Crystals that contain yttrium: minimum direct gaps

Table of minimum direct gaps for 10 crystals that contain yttrium. The calculations were done in SIESTA 5.4.2 with PW91. The crystal structures were relaxed beforehand with PBE. The column for mean atomic mass is just taken from the formula, no calculation involved.

| crystal | mean atomic mass (u) | minimum direct gap (eV) |
|---|---|---|
| Y2MgSe4 (spinel) | 74 | 1.3 |
| LaLuY2O6 (P3m1) | 59 | 4.1 |
| YScInN3 (Imm2) | 48 | 1.5 |
| YScInN3 (P-3m1) | 48 | 1.0 |
| BaCaYAsO6 (F-43m) | 44 | 3.3 |
| LaLu2YO6 (Pm) | 67 | 3.5 |
| YScGaN3 (P3m1) | 41 | 1.8 |
| La5YO9 (P3m1) | 62 | 3.9 |
| Y3Sc2InN6 (P3m1) | 46 | 1.0 |
| YScO3 (R-3c) | 36 | 3.4 |

Mean atomic mass and minimum direct gap look unrelated in this set, at least as far as we can tell from the table. Splitting the table: the 5 crystals that contain oxygen average 3.6 eV in minimum direct gap, the rest 1.3 eV.